### Results for crystals of space group Pm: formation energy and mean nearest-neighbour distance

This table lists the formation energy and mean nearest-neighbour distance of 13 crystals of space group Pm, calculated with PBEsol in GPAW. No calculation is needed for the mean atomic mass, since the formula fixes it.

| crystal | formation energy (eV/atom) | mean nearest-neighbour distance (Å) | mean atomic mass (u) |
|---|---|---|---|
| ZnHg3Te2Se2 | -0.2432 | 2.62 | 135.0 |
| Pt3IrGe4 | -0.4952 | 2.47 | 133.5 |
| Ni2Ir2SiGe3 | -0.4480 | 2.37 | 93.5 |
| HfNb3Si2Ge2 | -0.5726 | 2.55 | 82.3 |
| Zr3HfSi2Ge2 | -0.9336 | 2.63 | 81.7 |
| Al2GaIn3As6 | -0.2757 | 2.50 | 76.5 |
| AlAuIr3B7 | 0.0529 | 2.00 | 73.0 |
| AlGaInAs3 | -0.2984 | 2.49 | 72.7 |
| Ti3PtSi4 | -0.6515 | 2.47 | 56.4 |
| Nb3V3S8 | -1.1860 | 2.38 | 49.1 |
| CuSbTe2O8 | -0.8077 | 1.90 | 47.4 |
| HfSi2N4 | -1.1284 | 1.78 | 41.5 |
| CuSbS2O8 | -1.1952 | 1.58 | 31.5 |

The highest formation energy in the table belongs to AlAuIr3B7, at 0.0529 eV/atom, and the lowest formation energy belongs to CuSbS2O8, at -1.1952 eV/atom. There is a general tendency here: the mean atomic mass is mostly higher where the formation energy is higher. AlAuIr3B7 doesn't follow this tendency: its formation energy is higher than that of Pt3IrGe4 (0.0529 eV/atom against -0.4952 eV/atom), yet its mean atomic mass is lower (73.0 u against 133.5 u). For the 3 crystals that contain aluminium, the mean formation energy comes to -0.1737 eV/atom. The remaining crystals average -0.7661 eV/atom.